Below are 7 point defects in crystals that contain tungsten with their distance to the site's neighbours and change in volume per atom. The values were calculated with PET-OMat-S, using UPET.

| crystal | crystal structure | defect | mean distance to neighbours (Å) | change in volume (%) |
|---|---|---|---|---|
| Hf2WMoO10 | Cm | Nb-doped, cell of 28 atoms | 2.036 | 0.284 |
| ZrWN2 | P-6m2 | B-doped, cell of 32 atoms | 2.217 | 0.957 |
| NiWP | P-62m | S-doped, cell of 27 atoms | 2.224 | 0.089 |
| ZnCdW2O8 | P2 | V-doped, cell of 24 atoms | 1.941 | −1.852 |
| HfNbW2C3 | R3m | Mo-doped, cell of 28 atoms | 2.158 | −0.840 |
| Ta2WMo2C5 | P3m1 | Fe-doped, cell of 40 atoms | 2.174 | −1.095 |
| Ti4WC5 | R-3m | 25% Nb | 2.229 | 2.419 |

In most cases, the crystal with the larger distance to the site's neighbours also has the larger change in volume per atom. Fe-doped Ta2WMo2C5 and Nb-doped Hf2WMoO10 go against this. The distance to the site's neighbours of Fe-doped Ta2WMo2C5 is larger (2.174 Å against 2.036 Å), but its change in volume per atom is smaller (−1.095 % against 0.284 %). Ti4WC5 with 25% Nb has the largest change in volume per atom in the table (2.419 %). The smallest change in volume per atom belongs to V-doped ZnCdW2O8 (−1.852 %). S-doped NiWP and Ti4WC5 with 25% Nb have nearly the same distance to the site's neighbours (2.224 Å and 2.229 Å) but clearly different changes in volume per atom (0.089 % and 2.419 %).